**Substitution energy and maximum gap near the Fermi level of point defects in crystals that contain antimony**

The table lists the substitution energy and maximum gap near the Fermi level of 14 point defects in crystals that contain antimony, calculated with rVV10 in the unnamed code.

| crystal | crystal structure | defect | substitution energy (eV) | max. gap near the Fermi level (eV) |
|---|---|---|---|---|
| Ge2Sb2Te5 | P-3m1 | Hf-doped, cell of 36 atoms | -1.1 | 0.614 |
| Sc2GeSb2Te7 | P3m1 | I-doped, cell of 36 atoms | -0.3 | 0.589 |
| Ge2Sb4Te7Se | Cm | Sn-doped, cell of 28 atoms | -0.3 | 0.242 |
| ScGe2SbTe5 | P3m1 | In-doped, cell of 36 atoms | -0.1 | 0.382 |
| GeBi2Sb2Te7 | P3m1 | Sn-doped, cell of 36 atoms | -0.1 | 0.289 |
| GeSb2Te2Se2 | – | As-doped, sheet, cell of 28 atoms | 0.5 | 0.693 |
| GeSb2Te4 | R3m | Ag-doped, cell of 28 atoms | 0.6 | 0.343 |
| GeSb4Te6S | P-3m1 | Hg-doped, cell of 48 atoms | 0.6 | 0.303 |
| Al2SbP | P-4m2 | Ge-doped, cell of 32 atoms | 0.7 | 0.489 |
| Bi3SbTe5Se | Cm | Hg-doped, cell of 40 atoms | 0.7 | 0.350 |
| Sb2S3 | Pnma | Pt-doped, cell of 40 atoms | 1.0 | 0.843 |
| Sb2TeSe2 | R3m | As-doped, cell of 35 atoms | 1.2 | 0.267 |
| BiSbTeSe2 | R3m | P-doped, cell of 35 atoms | 1.2 | 0.334 |
| Sb2Te3 | R-3m | B-doped, cell of 35 atoms | 2.0 | 0.403 |

Here the substitution energy and the maximum gap near the Fermi level do not vary together in any recognizable way. Pt-doped Sb2S3 has the largest maximum gap near the Fermi level in the table (0.843 eV). The smallest maximum gap near the Fermi level is found for Sn-doped Ge2Sb4Te7Se (0.242 eV). The defects are neutral, and their energies refer to atoms exchanged with the pure elements.